For 10 crystals of three elements, the band gap and effective hole mass were calculated with mBJ using VASP 6.6.1, and the results are given below. All calculations use crystal structures relaxed previously with PBEsol. The mean atomic mass is not a calculated result but follows from the formula.

| crystal | structure | mean atomic mass (u) | band gap (eV) | hole mass (mₑ) |
|---|---|---|---|---|
| LiAu7O4 | C2/m | 121 | 0.82 | 0.4 |
| YSc5N6 | P2/m | 33 | 0.91 | 0.4 |
| Ge2As2O | Cmc2_1 | 62 | 1.04 | 0.5 |
| MgHgSe2 | P3m1 | 96 | 1.19 | 0.3 |
| Zn3CdO4 | P-43m | 47 | 2.07 | 0.9 |
| Al3As2P | Cm | 44 | 2.16 | 0.3 |
| Pb2P2S7 | C2 | 64 | 2.47 | 1.4 |
| AlGaO3 | R3c | 29 | 5.88 | 1.7 |
| MgBe2H6 | C222 | 5 | 6.91 | 1.7 |
| BeCdF4 | Cmmm | 33 | 7.08 | 1.7 |

Across the table, the band gap tends to be larger in crystals whose effective hole mass is larger. The tendency does not hold for Ge2As2O and Al3As2P. Although the effective hole mass of Ge2As2O, 0.5 mₑ, is larger than that of Al3As2P, 0.3 mₑ, its band gap of 1.04 eV is smaller than the 2.16 eV of Al3As2P. Another case runs against the trend: LiAu7O4 has a larger effective hole mass than MgHgSe2 (0.4 mₑ and 0.3 mₑ), but the band gap of LiAu7O4 is smaller, with 0.82 eV against 1.19 eV.